### Table of bulk modulus and Debye temperature for crystals of four elements

The table lists the bulk modulus and Debye temperature of 11 crystals of four elements, calculated with PET-OMat-S in UPET.

| crystal | bulk modulus (GPa) | elastic Debye temperature (K) |
|---|---|---|
| Ti2VC2N (I4mm) | 265.23 | 895.1 |
| Hf2TiVN4 (P4mm) | 246.16 | 551.1 |
| Li2CdCo6Si3 (Cmmm) | 124.53 | 493.0 |
| Al3NiIrRu (P3m1) | 192.89 | 441.1 |
| TaAlCoNi (P4mm) | 187.08 | 402.2 |
| TiTaNb2Rh4 (Amm2) | 210.25 | 338.5 |
| Al3SbPN (P3m1) | 72.05 | 331.7 |
| Al2InBAs4 (P3m1) | 67.23 | 323.7 |
| NiPdIr2Ge4 (Pm) | 145.61 | 306.9 |
| GaIn2As2P (P3m1) | 54.07 | 266.2 |
| PdPt5SiGe2 (Amm2) | 178.42 | 223.1 |

Ti2VC2N has the highest Debye temperature in the table (895.1 K). The lowest belongs to PdPt5SiGe2 (223.1 K). As a rule, the Debye temperature is higher where the bulk modulus is higher, with some exceptions.

TiTaNb2Rh4 runs against this: its bulk modulus is higher than that of Li2CdCo6Si3 (210.25 GPa against 124.53 GPa), yet its Debye temperature is lower (338.5 K against 493.0 K). Averaged over the 3 crystals that contain titanium, the Debye temperature is 594.9 K, against 348.5 K for the rest.